**Effective hole mass and band gap across crystals of space group Pmm2**

Logged here are 8 crystals of space group Pmm2 with their effective hole mass and band gap, computed at the PBEsol level using VASP. The column of mean atomic mass comes from the chemical formula, not from the calculations.

\begin{tabular}{lrrr}
\hline
crystal & mean atomic mass (u) & hole mass (mₑ) & band gap (eV) \\
\hline
KScTi2O6 & 28 & 2.21 & 2.9 \\
Zr4Ti3SnO16 & 37 & 2.60 & 1.9 \\
ScTaSn2O6 & 56 & 0.52 & 1.9 \\
Ga3As2P & 65 & 0.12 & 0.8 \\
ZnCd3Se2S2 & 78 & 0.22 & 0.8 \\
BaHf2PbO6 & 80 & 0.68 & 3.5 \\
Cs2Sn2Br3Cl3 & 85 & 0.05 & 0.4 \\
Cd6Te2SeS3 & 92 & 0.16 & 0.5 \\
\hline
\end{tabular}

On the whole, crystals with a larger band gap also have a larger effective hole mass. The tendency is not without exceptions. Compare BaHf2PbO6 and Zr4Ti3SnO16. Although BaHf2PbO6 has the larger band gap (3.5 eV, with 1.9 eV for Zr4Ti3SnO16), its effective hole mass is smaller, at 0.68 mₑ against 2.60 mₑ.

The band gap is largest for BaHf2PbO6 (3.5 eV) and smallest for Cs2Sn2Br3Cl3 (0.4 eV). Mean band gap: 2.5 eV for the 4 crystals that contain oxygen, 0.6 eV for all the others.